**Numerical results for crystals that contain zirconium: band gaps**

Listed below are 6 crystals that contain zirconium with their band gaps, calculated in VASP 6.6.1 at the PBE+U level. The structures used here come from a prior relaxation with r2SCAN. The mean atomic mass follows from the chemical formula and is not a result of the calculations. These results do not establish that all listed crystals can be made, and some of them are known only on paper.

\begin{tabular}{lrrr}
\hline
crystal & structure & band gap (eV) & mean atomic mass (u) \\
\hline
BaSrZrTiO6 & Pmm2 & 2.839 & 46.0 \\
MgZrO3 & R3c & 4.764 & 32.7 \\
BaZr2PbO6 & P4/mmm & 3.335 & 62.3 \\
SrCaZr2O6 & P4/mmm & 3.345 & 40.6 \\
Zr3SnPb2O9 & P-3m1 & 2.247 & 63.4 \\
SrZrAl2O6 & I-42m & 2.856 & 32.9 \\
\hline
\end{tabular}

Of all entries, MgZrO3 has the largest band gap (4.764 eV) and Zr3SnPb2O9 the smallest band gap (2.247 eV). As a tendency, the crystals with the larger band gaps have the lower mean atomic masses.

The tendency does not hold for BaZr2PbO6 compared with BaSrZrTiO6. Although the band gap of BaZr2PbO6 is larger, at 3.335 eV against 2.839 eV, its mean atomic mass of 62.3 u is higher than the 46.0 u of BaSrZrTiO6. For BaZr2PbO6 and SrCaZr2O6, the band gap nearly coincides (3.335 eV, 3.345 eV), while the mean atomic mass separates them (62.3 u, 40.6 u).